Crystals of two elements and their density and band gap

The calculations cover 10 crystals of two elements. They were run with PBEsol+D3(BJ) in VASP. The table collects the resulting density and band gap. The mean atomic mass follows from the formula, not from the calculations.

```
crystal	structure	mean atomic mass (u)	density (g/cm³)	band gap (eV)
PtTe	R-3m	161.3	12.6	0.0
PbO2	rutile	79.7	9.5	0.1
InSb3	Fm-3m	120.0	8.1	0.0
GaSb3	Fm-3m	108.8	7.8	0.0
In2Sb	P6_3/mmc	117.1	7.8	0.0
Ga3Sb	I4/mmm	82.7	7.0	0.0
GaAs	zinc blende	72.3	5.5	0.6
GaP	zinc blende	50.3	4.3	1.4
SiC	zinc blende	20.0	3.3	1.2
BP	zinc blende	20.9	3.1	1.1
```

Look at the mean atomic mass and the band gap side by side. Where the mean atomic mass is higher, the band gap is mostly smaller. GaP and SiC do not fit the tendency. GaP has a higher mean atomic mass (50.3 u, against 20.0 u for SiC). Its band gap is larger all the same (1.4 eV, against 1.2 eV). Consider the 4 crystals that contain antimony. Their band gap averages 0.0 eV. For all other crystals, the average is 0.7 eV.